The table below lists the minimum optical phonon frequency, longitudinal speed of sound and shear modulus of 10 crystals of space group Cm that contain nitrogen, as calculated with PET-OMat-S in UPET.

```
crystal     min. optical phonon at Γ (cm⁻¹)  longitudinal speed of sound (km/s)  shear modulus (GPa)
Hf3Nb3C2N4                             77.9                                 6.5                145.5
Al4Ga4AsN7                             83.6                                 7.5                 86.3
ScGa2In3N6                             87.0                                 6.0                 62.2
CrW2MoN4                               93.7                                 7.1                210.2
Al2Ga2PN3                             112.0                                 7.5                 75.5
Sc5AlInN7                             127.0                                 8.6                127.7
Nb3AlC2N2                             127.7                                 7.6                108.2
YSc4Al2N7                             137.5                                 8.4                116.4
ScAl3Ga2N6                            142.6                                 8.4                 89.9
Nb3CrC2N2                             173.8                                 8.3                159.9
```

In general, the longitudinal speed of sound is higher where the minimum optical phonon frequency is higher. A counterexample is Nb3CrC2N2, whose minimum optical phonon frequency (173.8 cm⁻¹) is higher than that of Sc5AlInN7 (127.0 cm⁻¹) but whose longitudinal speed of sound (8.3 km/s) is lower than the value for Sc5AlInN7 (8.6 km/s). The lowest longitudinal speed of sound was calculated for ScGa2In3N6, 6.0 km/s, whereas Sc5AlInN7 reaches the highest longitudinal speed of sound in the set, 8.6 km/s.